In SIESTA, with PBEsol, the elastic constant C33, maximum zone-centre phonon frequency without LO shift, band gap and elastic constant C44 were calculated for 10 crystals that contain strontium, and the table reports the results.

<table>
<tr><th>crystal</th><th>structure</th><th>C33 (GPa)</th><th>max. phonon at Γ, no LO shift (cm⁻¹)</th><th>band gap (eV)</th><th>C44 (GPa)</th></tr>
<tr><td>Sr2Y2P2C</td><td>P-6m2</td><td>98.86</td><td>430.7</td><td>0.000</td><td>20.94</td></tr>
<tr><td>Sr5AlCd4</td><td>P4/mmm</td><td>47.18</td><td>190.6</td><td>0.000</td><td>27.29</td></tr>
<tr><td>SrZnAu5</td><td>I-4m2</td><td>216.87</td><td>206.8</td><td>0.000</td><td>26.75</td></tr>
<tr><td>Sr5AlIn4</td><td>P4/mmm</td><td>45.26</td><td>181.2</td><td>0.000</td><td>33.29</td></tr>
<tr><td>SrMgSi</td><td>P4/nmm</td><td>73.21</td><td>304.2</td><td>0.000</td><td>32.57</td></tr>
<tr><td>SrAg2Se2</td><td>P-3m1</td><td>87.10</td><td>172.0</td><td>0.594</td><td>15.44</td></tr>
<tr><td>Ba2SrO3</td><td>P-3m1</td><td>143.67</td><td>413.2</td><td>2.270</td><td>51.38</td></tr>
<tr><td>Sr2LaTaO6</td><td>R-3</td><td>184.38</td><td>773.8</td><td>3.567</td><td>33.51</td></tr>
<tr><td>Sr2SiO4</td><td>I4/mmm</td><td>256.35</td><td>621.9</td><td>4.214</td><td>75.93</td></tr>
<tr><td>BaSrF4</td><td>R-3m</td><td>109.66</td><td>310.7</td><td>6.699</td><td>32.82</td></tr>
</table>

- Among these crystals, Sr2LaTaO6 has the highest maximum zone-centre phonon frequency without LO shift, at 773.8 cm⁻¹, while SrAg2Se2 has the lowest, at 172.0 cm⁻¹.
- Taken over the whole table, a higher maximum zone-centre phonon frequency without LO shift is mostly found together with a higher elastic constant C33.
- With an elastic constant C33 of 216.87 GPa, SrZnAu5 exceeds Sr2Y2P2C (98.86 GPa) in this respect, yet the maximum zone-centre phonon frequency without LO shift of SrZnAu5, 206.8 cm⁻¹, is lower than that of Sr2Y2P2C, 430.7 cm⁻¹.
- Another exception is SrAg2Se2 compared with Sr5AlCd4. Although the elastic constant C33 of SrAg2Se2 is higher (87.10 GPa versus 47.18 GPa), its maximum zone-centre phonon frequency without LO shift (172.0 cm⁻¹) is lower than that of Sr5AlCd4 (190.6 cm⁻¹).

Measured band gaps are usually larger than those calculated with PBEsol.